For 10 crystals of space group C2/m, the table gives the density and minimum direct gap as calculated with PBE+U in SIESTA. The mean atomic mass is not a result of the calculations but follows from the formula.

| crystal | density (g/cm³) | minimum direct gap (eV) | mean atomic mass (u) |
|---|---|---|---|
| Nb2O5 | 4.4 | 2.677 | 38 |
| ScAlCu2O4 | 4.6 | 2.192 | 33 |
| YAl2Cu3O6 | 5.0 | 1.940 | 36 |
| La2YCu3O6 | 5.1 | 2.925 | 54 |
| ScInCu2O4 | 5.2 | 1.288 | 44 |
| AlGaCu2O4 | 5.5 | 1.658 | 36 |
| TaVO5 | 5.6 | 1.163 | 45 |
| TaNbO5 | 5.9 | 1.677 | 51 |
| TaSbO5 | 6.3 | 1.264 | 55 |
| NaAuO2 | 7.4 | 1.299 | 63 |

- Where the minimum direct gap is larger, the density is mostly lower.
- A counterexample is TaNbO5, whose minimum direct gap of 1.677 eV is larger than the 1.288 eV of ScInCu2O4, while its density, 5.9 g/cm³, is higher than the 5.2 g/cm³ found for ScInCu2O4.
- A further exception is NaAuO2. Its minimum direct gap of 1.299 eV is larger than that of TaVO5 (1.163 eV), yet its density of 7.4 g/cm³ is higher than the 5.6 g/cm³ of TaVO5.
- Among the crystals, 3 contain tantalum. Their mean minimum direct gap is 1.368 eV, that of the others 1.997 eV.
- At the extremes of minimum direct gap stand La2YCu3O6 with 2.925 eV and TaVO5 with 1.163 eV.

Some of these crystals exist only on paper, and calculations of this kind cannot show whether all of them can be made.